Status of the Poisson's ratio, mean nearest-neighbour distance, minimum optical phonon frequency and static permittivity calculations for crystals that contain nitrogen

Below are the Poisson's ratio, mean nearest-neighbour distance, minimum optical phonon frequency and static permittivity for 10 crystals that contain nitrogen. I obtained every value from PBEsol calculations run in VASP.

```
crystal     structure  Poisson's ratio  mean nearest-neighbour distance (Å)  min. optical phonon at Γ (cm⁻¹)  static relative permittivity
HfZnN2           R-3m           0.3787                                 2.20                             57.2                         68.43
YGaInN3          P3m1           0.3347                                 2.27                             78.7                         87.92
Sc2AlGaN4        P3m1           0.3296                                 1.96                            101.8                         12.01
YAl2GaN4           Pm           0.3266                                 1.93                            118.3                         10.98
Si3Ge2SnN8         C2           0.2930                                 1.77                            128.5                         11.76
Si3Ge3N8           R3           0.2753                                 1.77                            171.5                         10.56
AlNO4             I-4           0.2743                                 1.44                            177.4                          5.19
Ga2InN3         P-3m1           0.2589                                 2.16                            106.1                         90.32
Sc2Al3InN6      P-3m1           0.2263                                 2.12                             93.9                         29.65
AlGa2N3          Immm           0.2181                                 2.07                            163.1                         36.63
```

As far as I can see, the minimum optical phonon frequency tends to run against the mean nearest-neighbour distance: where the mean nearest-neighbour distance is larger, the minimum optical phonon frequency is usually lower. I note an exception in AlGa2N3 compared with YAl2GaN4: its mean nearest-neighbour distance is larger (2.07 Å versus 1.93 Å), while its minimum optical phonon frequency is higher (163.1 cm⁻¹ versus 118.3 cm⁻¹). For the 3 entries that contain indium, I get a mean minimum optical phonon frequency of 92.9 cm⁻¹. The other crystals give a mean of 131.1 cm⁻¹.

Whether all of these crystals can actually be made is not shown by calculations like these, and some of them exist only on paper.